This data set lists the change in volume per atom and distance to the site's neighbours of 12 antimony-doped crystals that contain sulfur. All values were calculated with PET-MAD-S 1.6 in UPET.

<table>
<tr><th>crystal</th><th>crystal structure</th><th>defect</th><th>change in volume (%)</th><th>mean distance to neighbours (Å)</th></tr>
<tr><td>CdS</td><td>zinc blende</td><td>Sb-doped, cell of 32 atoms</td><td>2.3</td><td>2.7087</td></tr>
<tr><td>CdPbS2</td><td>R-3m</td><td>Sb-doped, cell of 28 atoms</td><td>0.4</td><td>2.8803</td></tr>
<tr><td>PbSnS2</td><td>P4/mmm</td><td>Sb-doped, cell of 32 atoms</td><td>-0.6</td><td>2.8350</td></tr>
<tr><td>Cd2Hg2SeS3</td><td>R3m</td><td>Sb-doped, cell of 32 atoms</td><td>1.2</td><td>2.7077</td></tr>
<tr><td>CdPbSeS</td><td>R3m</td><td>Sb-doped, cell of 28 atoms</td><td>-0.7</td><td>2.6342</td></tr>
<tr><td>Ge3C2S2</td><td>P3</td><td>Sb-doped, cell of 28 atoms</td><td>2.9</td><td>2.5972</td></tr>
<tr><td>Sn2Pb3Se3S2</td><td>Cm</td><td>Sb-doped, cell of 30 atoms</td><td>2.2</td><td>2.9077</td></tr>
<tr><td>Sn4Se5S3</td><td>Cm</td><td>Sb-doped, cell of 24 atoms</td><td>1.9</td><td>2.9312</td></tr>
<tr><td>Nb3S4</td><td>P6_3/m</td><td>Sb-doped, cell of 28 atoms</td><td>3.7</td><td>2.8262</td></tr>
<tr><td>NbS</td><td>NiAs type</td><td>Sb-doped, cell of 48 atoms</td><td>1.7</td><td>2.6724</td></tr>
<tr><td>Cu2ZnSnS4</td><td>I-4</td><td>Sb-doped, cell of 32 atoms</td><td>0.7</td><td>2.5367</td></tr>
<tr><td>TiSn3S8</td><td>R-3m</td><td>Sb-doped, cell of 48 atoms</td><td>0.2</td><td>2.5390</td></tr>
</table>

Of the crystals listed, Sb-doped Cu2ZnSnS4 has the smallest distance to the site's neighbours (2.5367 Å) and Sb-doped Sn4Se5S3 the largest (2.9312 Å). No consistent link between distance to the site's neighbours and change in volume per atom is apparent in these data. Sb-doped PbSnS2 and Sb-doped Nb3S4 have nearly the same distance to the site's neighbours (2.8350 Å and 2.8262 Å) but clearly different values of change in volume per atom (-0.6 % and 3.7 %). Splitting the table, the 4 crystals that contain lead average 2.8143 Å in distance to the site's neighbours, and the remainder 2.6899 Å.